### Calculated band gap and electron affinity for films with (100) faces

For 11 films with (100) faces, the band gap and electron affinity were calculated with PBE, using VASP 6.6.1, and the results are collected in the following table.

| crystal | crystal structure | film | band gap (eV) | electron affinity (eV) |
|---|---|---|---|---|
| Si2PbC3(100) | Imm2 | 6.5 Å | 0.31 | 4.741 |
| ZrO2(100) | Pca2_1 | 8.0 Å | 3.71 | 3.407 |
| MgZnF4(100) | P-42_1m | 4.7 Å | 4.71 | 4.160 |
| ZnCd2S3(100) | I-4m2 | 6.1 Å | 1.81 | 4.041 |
| TeSe(100) | C2 | 16.5 Å | 0.62 | 4.677 |
| InTe(100) | I4/mcm | 12.9 Å | 0.38 | 4.562 |
| BaSn2PbO6(100) | I-42m | 8.8 Å | 1.03 | 4.698 |
| MgSiN2(100) | Pna2_1 | 10.6 Å | 2.13 | 2.637 |
| MgHg2Te2Se(100) | I-4m2 | 6.9 Å | 0.82 | 4.381 |
| Ga3In2As5(100) | Imm2 | 8.4 Å | 0.95 | 3.975 |
| Cs2SnCl6(100) | Fm-3m | 3.8 Å | 3.00 | 3.954 |

On the whole, the crystals with the larger electron affinity are those with the smaller band gap. MgZnF4(100) and MgSiN2(100) form an exception: with electron affinity values of 4.160 eV and 2.637 eV, the band gap of MgZnF4(100) (4.71 eV) is larger than that of MgSiN2(100) (2.13 eV). Si2PbC3(100) shows the largest electron affinity in the table (4.741 eV), while the smallest belongs to MgSiN2(100) (2.637 eV). A mean electron affinity of 4.540 eV is found for the 3 crystals that contain tellurium, compared with 3.952 eV for the rest. Ga3In2As5(100) (electron affinity 3.975 eV, band gap 0.95 eV) and Cs2SnCl6(100) (electron affinity 3.954 eV, band gap 3.00 eV) agree closely in the first property and differ clearly in the second.